We look at the c-axis phonon-limited resistivity at 300 K, lattice parameter a, electron mean free path at 300 K and basal-plane Drude plasma energy of 11 crystals of the WC type. The numbers are calculated, not measured. The method is PBEsol, and the program is the unnamed code.

| crystal | c-axis phonon-limited resistivity at 300 K (μΩ cm) | a (Å) | electron mean free path at 300 K (nm) | basal-plane Drude plasma energy (eV) |
|---|---|---|---|---|
| TiAl | 72.10 | 2.85 | 2.05 | 5.140 |
| MoSb | 20.77 | 3.53 | 7.95 | 4.291 |
| NbS | 11.29 | 3.26 | 5.17 | 5.630 |
| RhRu | 10.06 | 2.69 | 6.02 | 7.881 |
| GaAg | 9.17 | 2.96 | 11.51 | 7.624 |
| AlCu | 7.18 | 2.75 | 18.72 | 6.171 |
| CuPt | 7.16 | 2.70 | 19.88 | 7.643 |
| AgPt | 4.63 | 2.77 | 22.52 | 7.602 |
| ZnPt | 4.40 | 2.84 | 14.79 | 7.081 |
| CdPd | 4.38 | 2.96 | 21.34 | 6.389 |
| AlRu | 2.52 | 2.86 | 11.63 | 5.198 |

Crystals with a larger lattice parameter a mostly have a lower basal-plane Drude plasma energy. This is a tendency, not a strict rule. One exception is GaAg against AlCu. GaAg has the larger lattice parameter a (2.96 Å against 2.75 Å). Yet its basal-plane Drude plasma energy is higher: 7.624 eV against 6.171 eV. The range of the lattice parameter a runs from 2.69 Å for RhRu to 3.53 Å for MoSb. For ZnPt and AlRu, the lattice parameter a nearly matches, at 2.84 Å and 2.86 Å. The basal-plane Drude plasma energy clearly does not, at 7.081 eV and 5.198 eV.